For 6 films that contain molybdenum, the net spin moment per atom and mean nearest-neighbour distance given here were calculated with PBEsol, using VASP.

| crystal | crystal structure | film | net moment per atom (μB) | mean nearest-neighbour distance (Å) |
|---|---|---|---|---|
| MoO2(100) | rutile | 9.2 Å | 0.0 | 1.9157 |
| GaMo4S8(001) | F-43m | 14.5 Å | 0.0 | 2.3084 |
| Co3Mo(111) | Cu3Au type | 4.1 Å | 0.5 | 2.3768 |
| FeMoSi2(001) | P2_1 | 4.7 Å | 0.6 | 2.3846 |
| Fe3Ni2Mo3(111) | – | 8 Å, Mo at the surface | 0.5 | 2.4217 |
| FePt2Mo(110) | P4/mmm | 3.8 Å | 0.9 | 2.5278 |

- In general, a larger net spin moment per atom goes together with a larger mean nearest-neighbour distance in this set, although the relation is not strict.
- One departure from this pattern concerns FeMoSi2(001) and Fe3Ni2Mo3(111). The net spin moment per atom of FeMoSi2(001) is larger (0.6 μB against 0.5 μB), while its mean nearest-neighbour distance is smaller (2.3846 Å against 2.4217 Å).
- With 2.5278 Å, FePt2Mo(110) shows the largest mean nearest-neighbour distance of the set, while MoO2(100), with 1.9157 Å, shows the smallest.